**Silver-doped crystals: substitution energy and distance to the site's neighbours**

The table below gives the substitution energy and distance to the site's neighbours of 9 silver-doped crystals, calculated with r2SCAN+rVV10 in the unnamed plane-wave code.

\begin{tabular}{lrrrr}
\hline
crystal & crystal structure & defect & substitution energy (eV) & mean distance to neighbours (Å) \\
\hline
WO3 & P6/mmm & Ag-doped, cell of 24 atoms & 13.57 & 1.9845 \\
CoPtO2 & R-3m & Ag-doped, cell of 28 atoms & 0.82 & 2.0913 \\
RuO2 & P4\_2/mnm & Ag-doped, cell of 24 atoms & 2.97 & 2.1564 \\
ZnSnAs2 & I-42d & Ag-doped, cell of 32 atoms & 1.44 & 2.5297 \\
CdGeAs2 & I-42d & Ag-doped, cell of 40 atoms & 1.12 & 2.5510 \\
MnGa2Se4 & I-4 & Ag-doped, cell of 35 atoms & 2.20 & 2.6003 \\
Cu3PSe4 & Pmn2\_1 & Ag-doped, cell of 32 atoms & 0.23 & 2.6052 \\
ZrZn2 & cubic Laves & Ag-doped, cell of 24 atoms & 0.67 & 2.6179 \\
CuSn & NiAs type & Ag-doped, cell of 32 atoms & 0.38 & 2.7389 \\
\hline
\end{tabular}

In terms of distance to the site's neighbours, Ag-doped CuSn (2.7389 Å) and Ag-doped WO3 (1.9845 Å) mark the two ends of the range. Crystals with a larger distance to the site's neighbours tend, on the whole, to have a lower substitution energy. An exception is Ag-doped MnGa2Se4 compared with Ag-doped CoPtO2: although the distance to the site's neighbours of Ag-doped MnGa2Se4 is larger (2.6003 Å against 2.0913 Å), its substitution energy is higher (2.20 eV against 0.82 eV). Averaged over the 3 crystals that contain oxygen, the distance to the site's neighbours is 2.0774 Å. For the remaining crystals the average is 2.6072 Å. The defects are neutral, and their energies are for atoms exchanged with the pure elements.